Table of mean nearest-neighbour distance, effective electron mass and minimum direct gap for crystals of space group Cmmm

For 6 crystals of space group Cmmm, mean nearest-neighbour distance, effective electron mass and minimum direct gap were calculated with rSCAN using VASP and are tabulated below. The mean atomic mass column comes from the formula alone.

| crystal | mean nearest-neighbour distance (Å) | electron mass (mₑ) | minimum direct gap (eV) | mean atomic mass (u) |
|---|---|---|---|---|
| HfGeO4 | 1.93 | 0.4 | 2.234 | 52.5 |
| ZrGeO4 | 1.94 | 0.4 | 1.925 | 38.0 |
| VGaO4 | 1.87 | 0.8 | 0.669 | 30.8 |
| ZnPt3O6 | 2.01 | 1.7 | 0.499 | 74.7 |
| VAlO4 | 1.86 | 0.9 | 0.447 | 23.7 |
| HgPt3O6 | 2.04 | 5.5 | 0.338 | 88.2 |

The largest mean nearest-neighbour distance belongs to HgPt3O6, at 2.04 Å. The smallest mean nearest-neighbour distance belongs to VAlO4, at 1.86 Å. Where the mean atomic mass is higher, the mean nearest-neighbour distance is mostly larger as well. HfGeO4 is an exception: its mean atomic mass is higher than that of ZrGeO4 (52.5 u against 38.0 u), yet its mean nearest-neighbour distance is smaller (1.93 Å against 1.94 Å).